The table below lists the volume per atom and minimum direct gap of 6 crystals of space group Pbam, all calculated with PBE in VASP.

```
crystal  volume per atom (Å³)  minimum direct gap (eV)
V2O5                   14.643                     1.31
HfCd2O4                13.472                     1.37
Ba2PbO4                18.386                     1.47
Sr2PbO4                16.239                     1.52
Nb2O5                  17.758                     2.55
HfPbO3                 14.306                     2.74
```

The volume per atom is largest for Ba2PbO4 (18.386 Å³) and smallest for HfCd2O4 (13.472 Å³). Sorting by volume per atom does not bring the minimum direct gap into any recognisable order here.